**Bulk modulus and band gap of crystals that contain zirconium**

Here are 6 crystals that contain zirconium together with their bulk modulus and band gap. These values are calculated, not measured: the method is r2SCAN, and the program is the unnamed code.

| crystal | structure | bulk modulus (GPa) | band gap (eV) |
|---|---|---|---|
| SrZrO3 | cubic perovskite | 167 | 3.9 |
| ZrB2 | AlB2 type | 242 | 0.0 |
| PbZrO3 | Amm2 | 132 | 3.1 |
| ZrTeSe | P4/nmm | 59 | 0.5 |
| CaZrN2 | R-3m | 175 | 0.8 |
| ZrSi2 | Cmcm | 127 | 0.0 |

There is no obvious tendency linking band gap and bulk modulus among these crystals.